Table of computed density and mean nearest-neighbour distance for crystals of two elements

We compute the density and mean nearest-neighbour distance of 15 crystals of two elements with HSEsol+SOC, using the unnamed plane-wave code, and collect the results in the table below. We derive the mean atomic mass from each formula, independently of the calculations.

```
crystal   structure  density (g/cm³)  mean atomic mass (u)  mean nearest-neighbour distance (Å)
Ir3Ru          Imm2           20.697                169.43                                 2.66
AgPt         P4/mmm           16.085                151.48                                 2.74
VPt2           Immm           17.570                147.03                                 2.66
IrRu           C2/m           18.227                146.64                                 2.63
AsTe2     CdI2 type            6.835                110.04                                 2.89
VPd2           Immm           10.735                 87.93                                 2.65
WP2          Cmc2_1            9.526                 81.93                                 2.25
GaAs      rock salt            6.540                 72.32                                 2.64
CoGe2        rutile            7.145                 68.06                                 2.25
V5Mo3        P4/mmm            8.351                 67.82                                 2.59
Zn3Al    Cu3Au type            6.150                 55.78                                 2.77
AlCu3    Cu3Au type            7.485                 54.41                                 2.57
NbB            Cmcm            7.749                 51.86                                 2.13
Ti2V           Cmcm            5.310                 48.89                                 2.60
GaN       rock salt            7.618                 41.87                                 2.09
```

The mean atomic mass and the density follow a common trend: where the mean atomic mass is higher, the density is usually higher too. Compared with V5Mo3, AsTe2 has a higher mean atomic mass (110.04 u against 67.82 u), yet a lower density (6.835 g/cm³ against 8.351 g/cm³), contrary to the trend. The volume per atom of AsTe2 is 26.733 Å³, compared with 13.485 Å³ for V5Mo3. This larger volume outweighs the heavier atoms of AsTe2 and makes it less dense than V5Mo3, as density equals mean atomic mass over volume per atom. The trend also fails for GaAs relative to NbB. For GaAs we obtain a mean atomic mass of 72.32 u and a density of 6.540 g/cm³, and for NbB the values are 51.86 u and 7.749 g/cm³. Thus GaAs has the higher mean atomic mass but the lower density. GaAs contains heavier atoms than NbB yet has the lower density. The reason is the space each atom occupies, 18.364 Å³ for GaAs against 11.113 Å³ for NbB, because density is the mean atomic mass divided by this volume.